**Table of effective electron masses for crystals that contain sulfur**

Calculations with PW91 in VASP give the effective electron masses of the 9 crystals that contain sulfur shown in the table. Before the calculations, each structure was relaxed using PBE. The mean atomic mass follows from the formula alone and is not computed.

```
crystal	mean atomic mass (u)	electron mass (mₑ)
AlCuS2 (I-42d)	38.66	0.209
CsInSO (Pmm2)	73.95	0.292
CdSO4 (Pmn2_1)	34.74	0.430
Ag3SbS3 (R3c)	77.36	0.432
ZrSn3S8 (R-3m)	58.65	0.473
CdHg5S6 (C2)	108.98	0.494
CaSO4 (Pmn2_1)	22.69	0.532
TiSn3S8 (R-3m)	55.04	0.646
PbSO4 (Pmn2_1)	50.54	0.803
```

Knowing the mean atomic mass of a crystal in this table says little about its effective electron mass. Reading down the effective electron mass column, the largest value is that of PbSO4, 0.803 mₑ, and the smallest value is that of AlCuS2, 0.209 mₑ.